**Table of change in volume per atom and distance to the site's neighbours for point defects in crystals that contain arsenic**

Calculations with PBEsol, performed in VASP, provide the change in volume per atom and distance to the site's neighbours of 19 point defects in crystals that contain arsenic, which are shown in the table.

| crystal | crystal structure | defect | change in volume (%) | mean distance to neighbours (Å) |
|---|---|---|---|---|
| GaIn3As4 | R3m | 16.7% Zn | -3.33 | 2.478 |
| Al4SbAs3 | Pmm2 | Se-doped, cell of 32 atoms | -1.71 | 2.557 |
| BaFe2As2 | I4/mmm | P-doped, cell of 25 atoms | -0.81 | 2.175 |
| Al3AsP2 | Imm2 | 11.1% S | -0.75 | 2.452 |
| Ga3Sb2As | P3m1 | Se-doped, cell of 24 atoms | -0.44 | 2.590 |
| Ga3In2SbAs4 | R3m | 16.7% Cd | -0.37 | 2.590 |
| AlGaAsP | Pmm2 | 12.5% Zn | -0.36 | 2.384 |
| Al2In3Sb3As2 | R3m | 16.7% Sn | -0.32 | 2.807 |
| Ba2Pd4BiAs3 | I4mm | 12.5% Cu | -0.26 | 2.552 |
| InAs | I-4m2 | 25% Cd, −1.5% biaxial strain in the (001) plane | -0.20 | 2.614 |
| Al5InAs3P3 | Cm | 11.1% Si | -0.03 | 2.446 |
| As2PN5 | Cm | 25% Ge | 0.67 | 1.810 |
| AlGaIn2Sb3As | Amm2 | Cd-doped, cell of 32 atoms | 0.73 | 2.736 |
| GaIn2Sb2As | P3m1 | Te-doped, cell of 36 atoms | 0.82 | 2.846 |
| AlGa2As2P | Pm | Si-doped, cell of 24 atoms | 0.91 | 2.405 |
| In3As2P | I-4m2 | 6.67% Pb, −1.5% biaxial strain in the (001) plane | 1.33 | 2.733 |
| BaTi2As2O | P4/mmm | Hf-doped, cell of 24 atoms | 1.80 | 2.071 |
| Al2In2SbAs3 | R3m | Pb-doped, cell of 32 atoms | 2.37 | 2.827 |
| In3As2N | P3m1 | O-doped, cell of 24 atoms | 3.33 | 2.530 |

For the crystals listed, the change in volume per atom and the distance to the site's neighbours appear to vary independently of each other. The change in volume per atom ranges from -3.33 % for GaIn3As4 with 16.7% Zn to 3.33 % for O-doped In3As2N.